Using PBEsol in VASP 6.6.1, we calculated the volume per atom and density of states near the Fermi level of 12 crystals that contain chromium, which the table below summarizes.

| crystal | volume per atom (Å³) | DOS within 0.2 eV of the Fermi level (states/eV per atom) |
|---|---|---|
| Ta8Cr (I4/mmm) | 16.989 | 1.235 |
| NbCrMo (P3m1) | 14.682 | 0.594 |
| Nb4CrC2N3 (P-6m2) | 10.278 | 0.376 |
| Sr2HfCrO6 (P4/mmm) | 12.438 | 0.381 |
| VCrO4 (Cmmm) | 9.485 | 0.351 |
| CrFeCu2Sb2 (P4mm) | 16.010 | 0.925 |
| CrFeP2 (P-3m1) | 11.778 | 0.675 |
| HfCrSb2 (P-3m1) | 21.662 | 0.629 |
| Zr2HfCr (Pmmm) | 19.216 | 1.481 |
| TiCrN2 (P-6m2) | 10.063 | 0.499 |
| CrMoO6 (Pmm2) | 13.750 | 0.172 |
| TaCrWN3 (P-6) | 10.340 | 0.455 |

The density of states near the Fermi level spans from 0.172 states/eV per atom for CrMoO6 to 1.481 states/eV per atom for Zr2HfCr. A larger volume per atom is, in most cases, accompanied by a higher density of states near the Fermi level. Compared with TiCrN2, CrMoO6 has a larger volume per atom (13.750 Å³ against 10.063 Å³) but a lower density of states near the Fermi level (0.172 states/eV per atom against 0.499 states/eV per atom), contrary to the trend. Averaged over the 3 crystals that contain oxygen, the density of states near the Fermi level is 0.301 states/eV per atom, against 0.763 states/eV per atom for the other crystals.